**Table of maximum shift of a host atom, defect formation energy and outward shift of the neighbours for point defects in crystals that contain phosphorus**

The values in the following table are maximum shift of a host atom, defect formation energy and outward shift of the neighbours for 9 point defects in crystals that contain phosphorus, all computed with PBE in VASP 6.6.1.

\begin{tabular}{lrrrrr}
\hline
crystal & crystal structure & defect & max. shift of a host atom (Å) & defect formation energy (eV) & mean outward shift of neighbours (Å) \\
\hline
Sr2Pd4SbAs2P & P4mm & As-on-Pd antisite (next to 2 As and 2 P), cell of 30 atoms & 0.476 & 1.7 & 0.22 \\
In3Sb2P & P3m1 & Sb-on-P antisite, cell of 24 atoms & 0.237 & 0.0 & 0.18 \\
Al6Sb2AsP3 & C2 & P-on-Sb antisite, cell of 36 atoms & 0.223 & -1.1 & -0.21 \\
Al5GaP6 & C222 & Al-on-P antisite (next to 3 Al and 1 Ga), cell of 24 atoms & 0.192 & 3.7 & 0.15 \\
AlInSbP & R3m & In vacancy, cell of 27 atoms & 0.145 & 3.6 & -0.13 \\
Ga2AsP & R3m & P-on-Ga antisite (next to 1 Ga and 3 P), cell of 28 atoms & 0.143 & 2.0 & 0.03 \\
Al4SbAsP2 & R3m & P-on-Al antisite (next to 1 As and 3 Sb), cell of 32 atoms & 0.139 & 1.5 & 0.07 \\
GaAlP2 & Cm & Ga vacancy (site 2 of 2), cell of 31 atoms & 0.083 & 4.2 & 0.00 \\
AlP & zinc blende & Al vacancy, cell of 31 atoms & 0.030 & 3.9 & -0.03 \\
\hline
\end{tabular}

The maximum shift of a host atom is largest for the As-on-Pd antisite in Sr2Pd4SbAs2P, with 0.476 Å, and smallest for the Al vacancy in AlP, with 0.030 Å. Broadly, a higher defect formation energy comes with a smaller maximum shift of a host atom in this table, although the pattern is not strict. Compare the Al-on-P antisite in Al5GaP6 and the P-on-Al antisite in Al4SbAsP2: defect formation energy 3.7 eV and 1.5 eV, maximum shift of a host atom 0.192 Å and 0.139 Å. Here the crystal with the higher defect formation energy has the larger maximum shift of a host atom, against the trend. The As-on-Pd antisite in Sr2Pd4SbAs2P and the P-on-Sb antisite in Al6Sb2AsP3 form another exception: the As-on-Pd antisite in Sr2Pd4SbAs2P has the higher defect formation energy (1.7 eV against −1.1 eV), yet its maximum shift of a host atom, 0.476 Å, is larger than the 0.223 Å of the P-on-Sb antisite in Al6Sb2AsP3. Averaged over the 6 crystals that contain aluminium, the maximum shift of a host atom is 0.135 Å. For the rest it is 0.285 Å.

The defect energies are for neutral defects, with atoms exchanged with the pure elements.